## Table: ionisation energy and electron affinity of films that contain germanium

I've put the ionisation energy and electron affinity of 14 films that contain germanium into the table below. The figures come from HSE06@PBE calculations run in GPAW. These calculations start from structures relaxed earlier with PBE.

```
crystal	crystal structure	film	ionisation energy (eV)	electron affinity (eV)
SrCaGe(001)	Pnma	18.4 Å	2.7	2.241
Mg2Ge(111)	antifluorite	11.1 Å	3.5	2.572
GeSnN2(010)	Ima2	11.7 Å	4.8	3.546
SiGe(110)	zinc blende	9.9 Å, H-capped	4.9	3.172
Si4Ge(100)	C2/m	16.9 Å, H-capped	5.0	3.499
Ge2SnTe2Se(11-20)	P3m1	4.2 Å	5.0	3.795
Ge4SnTe4S(010)	Cm	8.4 Å	5.1	3.814
SiGe2Sn(110)	I-42d	6.3 Å, H-capped	5.1	3.220
Si2Ge3Sn(100)	Pmn2_1	4.1 Å, H-capped	5.4	2.771
SiGe2Sn3C6(010)	Cm	15.3 Å	5.5	4.291
Ag2GeS3(010)	Cmc2_1	3.5 Å	6.3	3.652
Ge3N4(0001)	P6_3/m	4.7 Å	6.9	5.687
Ge2N2O(010)	Cmc2_1	5.8 Å	7.3	4.579
ZrGeO4(100)	I-4m2	3.9 Å	9.0	4.138
```

The electron affinity is largest for Ge3N4(0001), at 5.687 eV, and smallest for SrCaGe(001), at 2.241 eV. On the whole, crystals with a higher ionisation energy also have a larger electron affinity, though not without exceptions. Si2Ge3Sn(100) has a higher ionisation energy than GeSnN2(010) (5.4 eV against 4.8 eV), but its electron affinity, 2.771 eV, is smaller than that of GeSnN2(010), 3.546 eV. With an ionisation energy of 5.4 eV, Si2Ge3Sn(100) is very close to SiGe2Sn3C6(010) at 5.5 eV. Their electron affinity is another matter, at 2.771 eV and 4.291 eV respectively. Split the table into the 3 crystals that contain nitrogen and the rest, and the mean electron affinity is 4.604 eV in the first group and 3.379 eV in the second.